### Calculated minimum direct gap and volume per atom for crystals that contain lanthanum

I ran optB88-vdW calculations in SIESTA 5.4.2 for 6 crystals that contain lanthanum and collected their minimum direct gap and volume per atom in the table below.

```
crystal    structure  minimum direct gap (eV)  volume per atom (Å³)
LaAlO3        I4/mcm                     3.67                 11.18
LaSF          P4/nmm                     1.52                 19.32
RbLaO2          R-3m                     3.47                 19.84
LaSCl         P4/nmm                     1.09                 24.16
LaSBr         P4/nmm                     1.09                 26.48
La2CdP2Te      P-6m2                     1.45                 34.85
```

The 3 crystals that contain sulfur have a mean minimum direct gap of 1.23 eV, the others one of 2.86 eV. Sorting by volume per atom roughly reverses the order by minimum direct gap, since larger volumes per atom tend to come with smaller minimum direct gaps. One pair that does not fit is La2CdP2Te (volume per atom 34.85 Å³, minimum direct gap 1.45 eV) and LaSCl (volume per atom 24.16 Å³, minimum direct gap 1.09 eV). The volume per atom of La2CdP2Te is larger, and still its minimum direct gap is larger.